### Table of elastic constant C44, Poisson's ratio and transverse speed of sound for crystals that contain copper

This table collects the elastic constant C44, Poisson's ratio and transverse speed of sound of 18 crystals that contain copper. The values come from PET-MAD-S 1.6 calculations carried out in UPET 0.3.1.

| crystal | C44 (GPa) | Poisson's ratio | transverse speed of sound (km/s) |
|---|---|---|---|
| TiCu2WO6 (R-3) | 96.7 | 0.3294 | 3.36 |
| Cu2WSnO6 (R-3) | 94.5 | 0.3208 | 3.20 |
| CuGePF (P4/mmm) | 29.9 | 0.2894 | 2.90 |
| HfCu2WO6 (R-3) | 92.4 | 0.3489 | 2.87 |
| Cu2PtRh (P4mm) | 111.8 | 0.3048 | 2.51 |
| Cu5Mo (P6_322) | 32.1 | 0.3582 | 2.35 |
| BeCuSn2As4 (I-4) | 42.1 | 0.3015 | 2.32 |
| Cu3W4 (P6/mmm) | 42.0 | 0.3382 | 2.28 |
| ThCu2Si2 (P4/nmm) | 33.0 | 0.3397 | 2.25 |
| AlGaCuSe4 (I-4) | 26.1 | 0.3022 | 1.98 |
| CdCuS2 (P3m1) | 11.7 | 0.3796 | 1.93 |
| Cu2AgPt (I4/mmm) | 81.5 | 0.3627 | 1.90 |
| MgCu2GeTe4 (I-4) | 26.7 | 0.3269 | 1.88 |
| Cu4AuSn (F-43m) | 41.1 | 0.3565 | 1.81 |
| TlCuSeS (P-4) | 32.1 | 0.3488 | 1.77 |
| In2CuBiSe2 (I-4m2) | 25.7 | 0.3306 | 1.72 |
| CuO (wurtzite) | 10.9 | 0.4577 | 1.53 |
| Cu2NF (P-4m2) | 3.3 | 0.4546 | 1.35 |

Crystals with a higher transverse speed of sound tend to have a higher elastic constant C44 as well. CuGePF and Cu2AgPt depart from this. CuGePF has the higher transverse speed of sound (2.90 km/s against 1.90 km/s), yet its elastic constant C44 is lower (29.9 GPa against 81.5 GPa). Cu2AgPt and MgCu2GeTe4 are close in transverse speed of sound, at 1.90 km/s and 1.88 km/s, yet well apart in elastic constant C44, at 81.5 GPa and 26.7 GPa. Cu2PtRh shows the highest elastic constant C44 of the set, 111.8 GPa, and Cu2NF the lowest, 3.3 GPa. Dividing the table by whether the crystals contain tungsten gives 4 crystals with a mean elastic constant C44 of 81.4 GPa and a remainder with a mean of 36.3 GPa.

Some of these crystals exist only on paper. Calculations of this kind do not show which of them can be made.